For 14 crystals that contain sulfur, the density of states near the Fermi level, mean nearest-neighbour distance and formation energy were calculated with PBEsol. The calculations were run in VASP 6.6.1, and the results are collected in the table below.

| crystal | DOS within 0.2 eV of the Fermi level (states/eV per atom) | mean nearest-neighbour distance (Å) | formation energy (eV/atom) |
|---|---|---|---|
| Zn4Se3S (Pm-3m) | 0.26 | 2.609 | −0.425 |
| TiHS2 (Cmcm) | 0.38 | 2.008 | −0.980 |
| InPbS2 (P4/mmm) | 0.29 | 2.879 | −0.471 |
| SrMoSO2 (P4/mmm) | 0.50 | 2.237 | −1.937 |
| Pd3Bi2S2 (R-3m) | 0.45 | 2.487 | −0.345 |
| MgCu3HgS5 (R3m) | 0.58 | 2.276 | −0.383 |
| Bi2S3 (R-3m) | 0.27 | 2.718 | 0.169 |
| ZnSnS2 (P4/mmm) | 0.22 | 2.696 | −0.392 |
| LiSnS3 (P4mm) | 0.33 | 2.480 | −0.314 |
| CdPtS2 (P4/mmm) | 0.32 | 2.578 | −0.197 |
| InS (NiAs type) | 0.32 | 2.806 | −0.407 |
| Zn2Cd2TeS3 (Pmmm) | 0.17 | 2.627 | −0.344 |
| La2TiGaS6 (Fm-3m) | 0.54 | 2.524 | −1.365 |
| Cd2Cu2SeS3 (Cm) | 0.51 | 2.325 | −0.319 |

Crystals with a higher density of states near the Fermi level tend to have a smaller mean nearest-neighbour distance. InPbS2 and Zn2Cd2TeS3 run against this tendency. InPbS2 has the higher density of states near the Fermi level (0.29 states/eV per atom against 0.17 states/eV per atom), yet its mean nearest-neighbour distance is larger (2.879 Å against 2.627 Å). Averaged over the 3 crystals that contain zinc, the density of states near the Fermi level is 0.22 states/eV per atom. The remaining crystals average 0.41 states/eV per atom.